Calculations with PBEsol in the unnamed code were carried out for 8 crystals of space group P4_2/mmc, and the resulting elastic constant C33, formation energy, longitudinal speed of sound and minimum optical phonon frequency are tabulated below.

```
crystal  C33 (GPa)  formation energy (eV/atom)  longitudinal speed of sound (km/s)  min. optical phonon at Γ (cm⁻¹)
TaPtMo2     485.40                       −0.22                               5.192                            38.87
TiPtMo2     435.59                       −0.34                               5.603                            58.91
NbPtMo2     467.90                       −0.22                               5.577                            61.84
ReW3        608.03                        0.13                               5.134                            87.40
PtSe        268.57                       −0.26                               3.758                            90.49
TaW3        519.29                        0.06                               4.862                           102.45
AlWMo2      498.89                       −0.19                               6.224                           134.14
CuO         371.77                       −0.61                               5.634                           175.58
```

A tendency can be seen in the table: where the formation energy is higher, the elastic constant C33 is usually higher too. An exception to this is found in PtSe and TiPtMo2. The formation energy of PtSe is higher (−0.26 eV/atom against −0.34 eV/atom), yet its elastic constant C33 is lower, at 268.57 GPa compared with 435.59 GPa. If the crystals that contain tungsten are taken separately, 3 in number, their mean elastic constant C33 is found to be 542.07 GPa, compared with 405.85 GPa for the remainder. At one end of the range lies ReW3, whose elastic constant C33 of 608.03 GPa is the highest in the table. At the other end lies PtSe, with 268.57 GPa.